### Crystals that contain magnesium: minimum direct gaps

This entry covers 8 crystals that contain magnesium. Their minimum direct gaps come from r2SCAN+SOC calculations run in the unnamed code. All calculations start from structures that had already been relaxed with r2SCAN. Unlike the other columns, the mean atomic mass is not computed but simply read off from the formula.

```
crystal     structure  mean atomic mass (u)  minimum direct gap (eV)
Mg2PN3         Cmc2_1                  20.3                    5.078
Mg2AsN3        Cmc2_1                  27.6                    3.435
MgZn2O3        Cmc2_1                  33.8                    1.907
Mg2SbN3        Cmc2_1                  35.4                    1.983
MgNb2S4          Pnnm                  48.3                    1.076
Mg2Zn2TeS3       P3m1                  50.4                    0.393
MgZn2Te3       Cmc2_1                  89.6                    1.854
MgHgTe2          P3m1                 120.0                    0.390
```

The minimum direct gap mostly falls as the mean atomic mass rises. Mg2SbN3 and MgZn2O3 go against this: Mg2SbN3 has a mean atomic mass of 35.4 u and MgZn2O3 one of 33.8 u, but the minimum direct gap is 1.983 eV for Mg2SbN3 and 1.907 eV for MgZn2O3, so that of Mg2SbN3 is larger. In the series Mg2PN3 5.078 eV, Mg2AsN3 3.435 eV, Mg2SbN3 1.983 eV, only one element changes, moving down its group, and the minimum direct gap goes down at every step.